Computed minimum direct gap and electron affinity of films with (100) faces

This page collects the minimum direct gap and electron affinity of 10 films with (100) faces, as calculated with WC in SIESTA. For the structures, we used geometries relaxed with PBEsol.

| crystal | crystal structure | film | minimum direct gap (eV) | electron affinity (eV) |
|---|---|---|---|---|
| Y2O3(100) | – | 11 Å, O at the surface | 3.710 | 1.38 |
| Mg3Br4F2(100) | I4/mmm | 11.6 Å | 3.587 | 3.53 |
| LiSiNO(100) | Pca2_1 | 5.2 Å | 3.551 | 2.37 |
| MgSiO3(100) | C2/m | 20.7 Å | 3.218 | 3.36 |
| GaPO4(100) | I-4 | 7.4 Å | 3.201 | 5.34 |
| AlB2N3(100) | I-4m2 | 5.4 Å | 2.811 | 3.79 |
| ZnO(100) | P4_2/mnm | 5.5 Å | 1.739 | 3.55 |
| AgAuS(100) | Cmcm | 6.7 Å | 1.359 | 4.11 |
| Si5Ge(100) | Imm2 | 7.7 Å, H-capped | 1.106 | 3.54 |
| Hg5SeS4(100) | I-4m2 | 8.4 Å | 0.929 | 4.60 |

A larger electron affinity tends to go with a smaller minimum direct gap, although not in every case. This does not hold for GaPO4(100) and Si5Ge(100). The electron affinity of GaPO4(100) is larger (5.34 eV against 3.54 eV), but its minimum direct gap of 3.201 eV is larger than the 1.106 eV of Si5Ge(100).

Mg3Br4F2(100) and ZnO(100) have almost the same electron affinity (3.53 eV and 3.55 eV), but their minimum direct gap differs clearly: 3.587 eV against 1.739 eV. Of all the entries, GaPO4(100) comes out with the largest electron affinity (5.34 eV) and Y2O3(100) with the smallest electron affinity (1.38 eV).